Volume per atom and formation energy of crystals that contain phosphorus

Given below are volume per atom and formation energy of 12 crystals that contain phosphorus, as calculated with PBE using the unnamed code.

| crystal | volume per atom (Å³) | formation energy (eV/atom) |
|---|---|---|
| B6SbP2N3 (P31m) | 9.8 | 0.163 |
| Ni8PI (P-4) | 12.6 | 0.088 |
| Au2GeP2 (Cmcm) | 20.2 | -0.026 |
| Ga3AsP2 (P4mm) | 18.6 | -0.039 |
| ZnSiP2 (Ama2) | 19.5 | -0.268 |
| Mn3Pd3AsP2 (P-62m) | 15.0 | -0.319 |
| Al6AsP5 (Cm) | 21.9 | -0.325 |
| Ga6PN5 (P31m) | 13.0 | -0.338 |
| Mn3Ni3AsP2 (P-6) | 11.9 | -0.461 |
| Li3PSe2S2 (P-42_1m) | 21.7 | -0.855 |
| Al4AsPO3 (P-6m2) | 14.6 | -1.033 |
| NbPO5 (P4/nmm) | 12.7 | -2.466 |

The formation energy and the volume per atom vary independently of each other in this set, as far as can be seen. The volume per atom ranges from 9.8 Å³ for B6SbP2N3 to 21.9 Å³ for Al6AsP5. Mn3Pd3AsP2 and Al6AsP5 have nearly the same formation energy (-0.319 eV/atom and -0.325 eV/atom), but their volume per atom differs clearly: 15.0 Å³ against 21.9 Å³.